# The work function and density of states near the Fermi level of sheets that contain tantalum

The work function and density of states near the Fermi level of 7 sheets that contain tantalum are shown below. They were computed with the unnamed code at the r2SCAN level. Structure relaxation was done earlier, with PBE+D3(BJ).

```json
[
  {"crystal": "Ta4MoS10", "form": "single layer", "work function (eV)": 5.99, "DOS within 0.2 eV of the Fermi level (states/eV per atom)": 0.5},
  {"crystal": "TaSe2", "form": "5 layers", "work function (eV)": 5.55, "DOS within 0.2 eV of the Fermi level (states/eV per atom)": 0.8},
  {"crystal": "TaSnSe4", "form": "2 layers", "work function (eV)": 5.40, "DOS within 0.2 eV of the Fermi level (states/eV per atom)": 0.4},
  {"crystal": "TaS2", "form": "5 layers", "work function (eV)": 6.09, "DOS within 0.2 eV of the Fermi level (states/eV per atom)": 0.7},
  {"crystal": "TaGaTe4", "form": "single layer", "work function (eV)": 4.87, "DOS within 0.2 eV of the Fermi level (states/eV per atom)": 0.4},
  {"crystal": "Ta3VSe8", "form": "2 layers", "work function (eV)": 4.99, "DOS within 0.2 eV of the Fermi level (states/eV per atom)": 0.4},
  {"crystal": "TaMoSe4", "form": "3 layers", "work function (eV)": 5.62, "DOS within 0.2 eV of the Fermi level (states/eV per atom)": 0.5}
]
```

- The work function ranges from 4.87 eV for TaGaTe4 to 6.09 eV for TaS2.
- The table shows a tendency. The higher the density of states near the Fermi level, the larger the work function, in most cases.
- Compare TaSe2 and Ta4MoS10. The density of states near the Fermi level is 0.8 states/eV per atom for TaSe2 and 0.5 states/eV per atom for Ta4MoS10. The work function is 5.55 eV for TaSe2 and 5.99 eV for Ta4MoS10. So TaSe2 has the higher density of states near the Fermi level but the smaller work function.